**A table of gap between filled and empty levels and substitution energy for tellurium-doped crystals**

I calculated the gap between filled and empty levels and substitution energy of 6 tellurium-doped crystals with PBE+D3(BJ). The program used was VASP. The results are collected in the table.

| crystal | crystal structure | defect | gap between filled and empty levels (eV) | substitution energy (eV) |
|---|---|---|---|---|
| NaLiNb2Br12 | Pc | Te-doped, cell of 32 atoms | 0.000 | 2.24 |
| ZrSnS4 | P2/m | Te-doped, cell of 24 atoms | 0.000 | 1.02 |
| Ga2SeS | P3m1 | Te-doped, cell of 32 atoms | 1.011 | 0.96 |
| Sn4SeS7 | Cm | Te-doped, cell of 24 atoms | 0.752 | 0.89 |
| ZrHf2Se6 | C2/m | Te-doped, cell of 54 atoms | 0.149 | 0.86 |
| PtSnSe2S2 | P3m1 | Te-doped, cell of 24 atoms | 0.000 | 0.13 |

There is no obvious pattern linking the gap between filled and empty levels to the substitution energy in these data.